**Table of band gap and effective electron mass for crystals that contain sodium**

Below are band gap and effective electron mass of 13 crystals that contain sodium. We calculated them with SIESTA at the PBE level. The crystal structures were relaxed beforehand with PBEsol. The mean atomic mass is not a calculated result. It follows from the formula. PBE usually underestimates band gaps relative to measurements.

| crystal | structure | band gap (eV) | electron mass (mₑ) | mean atomic mass (u) |
|---|---|---|---|---|
| NaTaNbAgO6 | R3 | 2.74 | 2.0 | 50 |
| NaLiNb2O6 | R3 | 3.06 | 1.2 | 31 |
| NaLaW2Se8 | I-4 | 0.53 | 1.0 | 97 |
| NaLiB2H8 | Amm2 | 6.62 | 0.9 | 5 |
| NaLiB2Cl8 | Amm2 | 5.63 | 0.7 | 28 |
| Na2TaNbO6 | R3 | 2.56 | 0.6 | 42 |
| NaLi3Se2 | Cmme | 1.64 | 0.6 | 34 |
| NaHf2BiO6 | I-42m | 2.32 | 0.5 | 68 |
| Na6ICl5 | Cmmm | 4.73 | 0.4 | 37 |
| NaAgBrCl | P3m1 | 2.17 | 0.4 | 62 |
| NaAlTe2 | I4/mcm | 1.32 | 0.3 | 76 |
| NaAg2IBr2 | P3m1 | 1.63 | 0.2 | 88 |
| NaInTe2 | I4/mcm | 0.59 | 0.2 | 98 |

The largest band gap in the table belongs to NaLiB2H8, at 6.62 eV. The smallest belongs to NaLaW2Se8, at 0.53 eV. On the whole, the band gap is smaller in crystals whose mean atomic mass is higher. NaTaNbAgO6 breaks the pattern when set beside NaLi3Se2. Its mean atomic mass is higher (50 u against 34 u). Its band gap, however, is larger (2.74 eV against 1.64 eV). The mean band gap is 4.24 eV for the 4 crystals that contain lithium. It is 2.07 eV for all other entries.